We computed the substitution energy, distance to the site's neighbours and density of states near the Fermi level of 7 gallium-doped crystals with r2SCAN in the unnamed code. The values are listed below.

| crystal | crystal structure | defect | substitution energy (eV) | mean distance to neighbours (Å) | DOS within 0.4 eV of the Fermi level (states/eV per atom) |
|---|---|---|---|---|---|
| Ti | hcp | Ga-doped, cell of 36 atoms | -1.13 | 2.87 | 1.1 |
| MgCu3Se2S2 | P3m1 | Ga-doped, cell of 32 atoms | 0.51 | 2.29 | 0.6 |
| InRh | CsCl type | Ga-doped, cell of 32 atoms | -0.12 | 2.69 | 0.5 |
| Al3Ru2 | I4/mmm | Ga-doped, cell of 45 atoms | 0.63 | 2.77 | 0.3 |
| TaC | rock salt | Ga-doped, cell of 54 atoms | 3.64 | 2.21 | 0.3 |
| MgAlAu2 | P6_3/mmc | Ga-doped, cell of 32 atoms | 0.36 | 2.66 | 0.2 |
| YB6 | Pm-3m | Ga-doped, cell of 28 atoms | 3.44 | 2.00 | 0.1 |

In most cases, a higher substitution energy goes together with a smaller distance to the site's neighbours. A comparison of Ga-doped Al3Ru2 with Ga-doped MgAlAu2 runs against this tendency: Ga-doped Al3Ru2 has a higher substitution energy (0.63 eV against 0.36 eV), and yet its distance to the site's neighbours, 2.77 Å, is larger than the 2.66 Å of Ga-doped MgAlAu2. The largest distance to the site's neighbours in the table belongs to Ga-doped Ti, with 2.87 Å, and the smallest distance to the site's neighbours to Ga-doped YB6, with 2.00 Å. We consider neutral defects only, and their energies are for atoms exchanged with the pure elements.